### Crystals that contain fluorine: Debye temperature, band gap and Young's modulus

For 7 crystals that contain fluorine I ran HSE06 calculations in the unnamed code to get the Debye temperature, band gap and Young's modulus. The values are in the table.

```
crystal  structure  elastic Debye temperature (K)  band gap (eV)  Young's modulus (GPa)
CaSiF6       Fm-3m                         454.92          9.669                     74
MnZnF6       Fm-3m                         443.66          4.548                     95
CaMnF6       Fm-3m                         407.77          5.567                     67
MgHfF6         R-3                         402.66          9.707                     98
SrNiF6        R-3m                         319.36          4.104                     57
CoPtF6         R-3                         291.35          3.690                     61
BaAsF         Cmcm                         250.65          0.000                     64
```

I see a tendency for the Young's modulus to be higher where the band gap is larger. I note SrNiF6 as an exception. Against BaAsF, it has the larger band gap (4.104 eV against 0.000 eV), while its Young's modulus is lower (57 GPa against 64 GPa). Similar band gap, different Young's modulus: CaSiF6 has 9.669 eV and 74 GPa, MgHfF6 has 9.707 eV and 98 GPa.